We calculate the density and volume per atom of 11 crystals that contain niobium with r2SCAN, using VASP, and collect the results in the table below. Unlike the other values, the mean atomic mass follows directly from the formula.

```
crystal      structure  mean atomic mass (u)  density (g/cm³)  volume per atom (Å³)
NbWMo6            Pmmm                106.56            11.08                15.976
Nb3Mo3C4          P4mm                 61.46             8.30                12.303
TiTaNb2Re4      P2_1/m                144.93            15.16                15.875
NbBiO4            Cmmm                 60.98             7.16                14.141
Ta2NbC3         I4/mmm                 81.81            12.15                11.185
TiNb3Mo2C3        P3m1                 61.61             7.67                13.341
TaNb2Al7Cu2         Cm                 56.89             6.17                15.323
ZrNbN2          P4/nmm                 53.04             7.71                11.423
Zr3NbSi4          Pmmm                 59.86             5.55                17.899
Hf2NbAlO8          I-4                 50.41             8.03                10.427
Hf2TaNb2C5        C2/m                 78.38            11.17                11.648
```

For density, the values run between 5.55 g/cm³ for Zr3NbSi4 and 15.16 g/cm³ for TiTaNb2Re4. In most cases, a higher mean atomic mass goes together with a higher density.

Compare NbBiO4 with Hf2NbAlO8: NbBiO4 has the higher mean atomic mass, 60.98 u against 50.41 u, while its density of 7.16 g/cm³ is lower than the 8.03 g/cm³ of Hf2NbAlO8. NbBiO4 is less dense than Hf2NbAlO8 even though its atoms are heavier. The reason is that they take up more room: 14.141 Å³ per atom against 10.427 Å³. A mean density of 11.16 g/cm³ holds for the 4 crystals that contain tantalum, against 7.93 g/cm³ for the remaining ones.